## Crystals of three elements compared by elastic constant C12, Debye temperature and electron mean free path at 300 K

Each row gives one of 11 crystals of three elements. The columns hold the elastic constant C12, Debye temperature and electron mean free path at 300 K, as calculated with PBEsol in the unnamed plane-wave code.

<table>
<tr><th>crystal</th><th>structure</th><th>C12 (GPa)</th><th>elastic Debye temperature (K)</th><th>electron mean free path at 300 K (nm)</th></tr>
<tr><td>PdPtGe</td><td>I-4m2</td><td>178</td><td>249.1</td><td>22.6</td></tr>
<tr><td>AlCu2Ag</td><td>P-3m1</td><td>108</td><td>331.9</td><td>17.8</td></tr>
<tr><td>InAg6Sn</td><td>P-6m2</td><td>87</td><td>225.8</td><td>14.8</td></tr>
<tr><td>Ti2TaAl5</td><td>P4/mmm</td><td>113</td><td>513.4</td><td>8.8</td></tr>
<tr><td>Co2RuMo</td><td>P4/mmm</td><td>254</td><td>569.4</td><td>8.7</td></tr>
<tr><td>AlGaRu2</td><td>P4/mmm</td><td>168</td><td>484.4</td><td>7.5</td></tr>
<tr><td>TiTa3N2</td><td>P3m1</td><td>143</td><td>434.5</td><td>6.1</td></tr>
<tr><td>ZrHf3N4</td><td>P4/mmm</td><td>235</td><td>537.5</td><td>6.0</td></tr>
<tr><td>ZrMoN2</td><td>P312</td><td>235</td><td>675.8</td><td>4.0</td></tr>
<tr><td>TiV2N</td><td>P4/nmm</td><td>179</td><td>569.8</td><td>3.6</td></tr>
<tr><td>Ti3CdN</td><td>Pm-3m</td><td>106</td><td>513.2</td><td>2.9</td></tr>
</table>

- PdPtGe has the longest electron mean free path at 300 K in the table, at 22.6 nm. Ti3CdN has the shortest, at 2.9 nm.
- Where the electron mean free path at 300 K is longer, the Debye temperature is mostly lower.
- Ti2TaAl5 and TiTa3N2 do not fit the tendency. The electron mean free path at 300 K is 8.8 nm for Ti2TaAl5 and 6.1 nm for TiTa3N2. The Debye temperature is 513.4 K for Ti2TaAl5 and 434.5 K for TiTa3N2, so the Debye temperature of Ti2TaAl5 is higher.
- Co2RuMo too goes against the tendency when set beside Ti3CdN. It has the longer electron mean free path at 300 K of the two, 8.7 nm compared with 2.9 nm for Ti3CdN. Its Debye temperature, 569.4 K, is higher than the 513.2 K found for Ti3CdN.